Mean nearest-neighbour distance and surface energy of films that contain niobium

For 18 films that contain niobium, the table gives mean nearest-neighbour distance and surface energy. The values come from PET-OMat-S calculations run in UPET.

| crystal | crystal structure | film | mean nearest-neighbour distance (Å) | surface energy (J/m²) |
|---|---|---|---|---|
| TiNbO4(100) | I-4m2 | 7.9 Å | 1.92 | 0.61 |
| TaNb2CN2(010) | Imm2 | 4.4 Å | 2.15 | 1.10 |
| NbC(001) | rock salt | 11.1 Å | 2.18 | 1.11 |
| Ti2NbN3(001) | I4/mmm | 19.2 Å | 2.11 | 1.17 |
| LiNbS2(10-10) | P6_3/mmc | 11.5 Å | 2.48 | 1.28 |
| TaNbP4(010) | Cm | 6.6 Å | 2.40 | 1.67 |
| Ta2NbSi3Ge3(001) | C2 | 20.0 Å | 2.62 | 1.71 |
| NbSiC2(11-20) | R3m | 6.4 Å | 1.90 | 1.74 |
| Nb2GeS(010) | Imm2 | 5.2 Å | 2.54 | 1.78 |
| NbReSi4(100) | C2/m | 15.8 Å | 2.57 | 1.81 |
| Nb2VSn(010) | Ama2 | 3.7 Å | 2.53 | 1.91 |
| ZrNbSiB(11-20) | R3m | 5.1 Å | 2.34 | 2.23 |
| Ta2NbRu3(110) | P4/mmm | 4.3 Å | 2.57 | 2.25 |
| TiNb2Mo3(110) | P4/mmm | 9.0 Å | 2.69 | 2.31 |
| TaNbP2(100) | Imm2 | 5.0 Å | 2.46 | 2.57 |
| Ta2Nb3N5(100) | C2 | 15.5 Å | 2.19 | 2.71 |
| NbVC2(11-20) | P-6m2 | 7.6 Å | 1.95 | 2.76 |
| NbWMoC3(010) | Amm2 | 5.9 Å | 2.10 | 3.09 |

The surface energy is highest for NbWMoC3(010) and lowest for TiNbO4(100), at 3.09 J/m² and 0.61 J/m² respectively. The mean nearest-neighbour distance and the surface energy of these crystals vary independently, as far as the table shows. TiNbO4(100) and NbVC2(11-20) have nearly the same mean nearest-neighbour distance, 1.92 Å and 1.95 Å, but clearly different surface energies, 0.61 J/m² and 2.76 J/m².